The table below collects the distance to the site's neighbours and change in volume per atom of 9 point defects in crystals that contain barium, all of which were calculated at the r2SCAN level with VASP 6.6.1.

\begin{tabular}{lrrrr}
\hline
crystal & crystal structure & defect & mean distance to neighbours (Å) & change in volume (\%) \\
\hline
Ba3SrH6Se12N2 & P-6 & S-doped, cell of 24 atoms & 1.65 & -0.72 \\
Ba3Ti2SnO9 & Cmm2 & 11.1\% N & 2.08 & 1.54 \\
BaPt & NiAs type & 12.5\% Al & 2.46 & 3.28 \\
BaRh2As2 & I4/mmm & 10\% Pt & 2.52 & 0.35 \\
BaNa2S2 & P-3m1 & P-doped, cell of 30 atoms & 3.05 & 0.98 \\
BaB6 & Pm-3m & La-doped, cell of 56 atoms & 3.11 & -1.24 \\
Ba2Ge & Pnma & 12.5\% Sr & 3.28 & -1.62 \\
BaSn5 & P6/mmm & 16.7\% Sr & 3.69 & -0.99 \\
BaMg2 & P6\_3/mmc & Ca-doped, cell of 36 atoms & 3.84 & -1.41 \\
\hline
\end{tabular}

The data suggest that the change in volume per atom is generally smaller in crystals whose distance to the site's neighbours is larger. A counterexample is provided by BaPt with 12.5% Al, whose distance to the site's neighbours is larger than that of S-doped Ba3SrH6Se12N2 (2.46 Å against 1.65 Å) while its change in volume per atom is larger (3.28 % against −0.72 %). A similar distance to the site's neighbours does not guarantee a similar change in volume per atom: P-doped BaNa2S2 and La-doped BaB6, with 3.05 Å and 3.11 Å, have changes in volume per atom of 0.98 % and −1.24 %.